# Calculated volume per atom and density for crystals that contain lithium

The table lists volume per atom and density for 10 crystals that contain lithium, calculated with PBE in VASP. Mean atomic mass is taken from the formula alone.

| crystal | structure | volume per atom (Å³) | density (g/cm³) | mean atomic mass (u) |
|---|---|---|---|---|
| Cs3Li4Cd | Pm-3m | 47.84 | 2.3 | 67.36 |
| LiPb2 | P6/mmm | 29.78 | 7.8 | 140.45 |
| LiSn2 | Pbam | 24.61 | 5.5 | 81.45 |
| Li4Si | R3m | 16.00 | 1.2 | 11.17 |
| Li7B | Im-3m | 14.95 | 0.8 | 7.42 |
| LiAl5B | P4/mmm | 14.88 | 2.4 | 21.81 |
| Li4SiN | P-6m2 | 13.97 | 1.4 | 11.64 |
| Li3F2 | I4/mmm | 10.95 | 1.8 | 11.76 |
| Li3H2 | R32 | 10.04 | 0.8 | 4.57 |
| LiTmH4 | Pmn2_1 | 9.91 | 5.0 | 29.98 |

Crystals with a higher density mostly have a higher mean atomic mass, with some exceptions. One exception: the density of LiAl5B is higher than that of Cs3Li4Cd, 2.4 g/cm³ against 2.3 g/cm³, yet its mean atomic mass, 21.81 u, is lower than 67.36 u. The volume per atom is 47.84 Å³ for Cs3Li4Cd and 14.88 Å³ for LiAl5B. This outweighs the heavier atoms of Cs3Li4Cd, so Cs3Li4Cd is the less dense of the two.